Mean nearest-neighbour distance, work function and surface energy of films that contain tin

For 15 films that contain tin, the mean nearest-neighbour distance, work function and surface energy were calculated at the PBEsol level using VASP 6.6.1. The results are collected in the following table.

| crystal | crystal structure | film | mean nearest-neighbour distance (Å) | work function (eV) | surface energy (J/m²) |
|---|---|---|---|---|---|
| LaSn3(111) | Cu3Au type | 8.2 Å | 3.27 | 3.85 | 0.629 |
| HfSn(11-20) | R-3m | 11.2 Å | 2.98 | 3.64 | 1.313 |
| ZnSnSb2(001) | P-4m2 | 18.8 Å | 2.87 | 4.58 | 0.210 |
| GeSnSb2Te5(010) | Cm | 9.1 Å | 2.86 | 4.50 | 0.275 |
| AuPdSn6Bi2(001) | P2 | 5.9 Å | 2.79 | 3.87 | 0.391 |
| Ti3Sn2Sb2(001) | C2/m | 10.7 Å | 2.74 | 4.47 | 0.720 |
| Ag2Pd3Sn(010) | C2/m | 6.2 Å | 2.72 | 4.60 | 1.336 |
| CuAgSn(001) | I4/mmm | 18.9 Å | 2.70 | 4.48 | 0.615 |
| AgPd2Sn2(11-20) | P3m1 | 6.7 Å | 2.68 | 4.51 | 0.969 |
| Si2GeSn(010) | Cm | 5.1 Å | 2.54 | 4.21 | 0.548 |
| NiCu2Sn(100) | Pmn2_1 | 4.3 Å | 2.51 | 4.59 | 1.238 |
| NiSnSb2(11-20) | R3m | 4.2 Å | 2.51 | 4.60 | 0.592 |
| Ni3Sn(0001) | P6_3/mmc | 4.2 Å | 2.47 | 4.74 | 1.624 |
| ZnSnN2(11-20) | P-6m2 | 7.3 Å | 2.05 | 4.50 | 1.030 |
| Si3SnC4(11-20) | P3m1 | 4.8 Å | 1.85 | 5.03 | 2.439 |

The work function is largest for Si3SnC4(11-20) and smallest for HfSn(11-20), at 5.03 eV and 3.64 eV respectively. A larger mean nearest-neighbour distance mostly goes with a smaller work function in this table. The trend does not hold for every pair. ZnSnSb2(001) has the larger mean nearest-neighbour distance (2.87 Å against 2.54 Å), yet its work function is larger than that of Si2GeSn(010) (4.58 eV against 4.21 eV). Another counterexample follows from the values for Ag2Pd3Sn(010) and ZnSnN2(11-20). The mean nearest-neighbour distance is 2.72 Å for Ag2Pd3Sn(010) and 2.05 Å for ZnSnN2(11-20), and the work function is 4.60 eV for Ag2Pd3Sn(010) and 4.50 eV for ZnSnN2(11-20), so Ag2Pd3Sn(010) has the larger mean nearest-neighbour distance but its work function is larger.